The table below lists the surface energy and work function of 9 films that contain titanium, all calculated with PBE in VASP 6.6.1.

| crystal | crystal structure | film | surface energy (J/m²) | work function (eV) |
|---|---|---|---|---|
| TiVO4(100) | I-4m2 | 3.8 Å | 0.4 | 4.8 |
| TiN(110) | rock salt | 4.5 Å | 2.8 | 3.2 |
| TiFeS2(10-10) | P-3m1 | 8.7 Å | 0.6 | 4.6 |
| ZrTiInN(11-20) | P-6m2 | 6.4 Å | 1.6 | 3.3 |
| TiCoNiSi6(100) | I4mm | 3.7 Å | 1.3 | 4.7 |
| ZrTi3N4(11-20) | R-3m | 6.1 Å | 2.5 | 3.1 |
| TiMoSi2Ge2(100) | C2 | 8.4 Å | 1.5 | 4.4 |
| ZrHf2TiO8(010) | Cmm2 | 3.4 Å | 1.9 | 5.7 |
| Ti3Mo4(110) | C2/m | 4.2 Å | 2.5 | 4.3 |

If we order the crystals by surface energy, the work function mostly falls along the list. A case that runs against it is ZrHf2TiO8(010), whose surface energy of 1.9 J/m² exceeds the 0.6 J/m² of TiFeS2(10-10), while its work function of 5.7 eV is larger than the value for TiFeS2(10-10), 4.6 eV. A mean surface energy of 2.3 J/m² is found for the 3 crystals that contain nitrogen, and one of 1.4 J/m² for the rest.